Below you'll find longitudinal speed of sound and shear modulus for 9 crystals that contain oxygen. These are calculated values (PET-MAD-S 1.6, run in UPET).

\begin{tabular}{lrr}
\hline
crystal & longitudinal speed of sound (km/s) & shear modulus (GPa) \\
\hline
WSO6 (R-3) & 6.9 & 138.4 \\
BaSrTi2O6 (Fm-3m) & 7.6 & 114.4 \\
WMo2O9 (Cmmm) & 8.0 & 108.6 \\
Cu2WSnO6 (R-3) & 6.2 & 81.5 \\
ZnIn2O4 (spinel) & 5.9 & 61.8 \\
NaCo2AgO4 (C2/m) & 6.1 & 54.8 \\
HfCdMoO6 (P312) & 5.2 & 45.9 \\
Nb2PbO6 (P-31m) & 5.0 & 41.5 \\
MoGePbO6 (P312) & 4.9 & 40.2 \\
\hline
\end{tabular}

Broadly, the crystals with a higher longitudinal speed of sound are the ones with a higher shear modulus, though there are exceptions. One exception is WMo2O9 compared with WSO6: the longitudinal speed of sound of WMo2O9 is higher (8.0 km/s against 6.9 km/s), but its shear modulus is lower, at 108.6 GPa against 138.4 GPa. Split the table by whether the crystals contain tungsten: the 3 that do average 109.5 GPa in shear modulus, the others 59.8 GPa.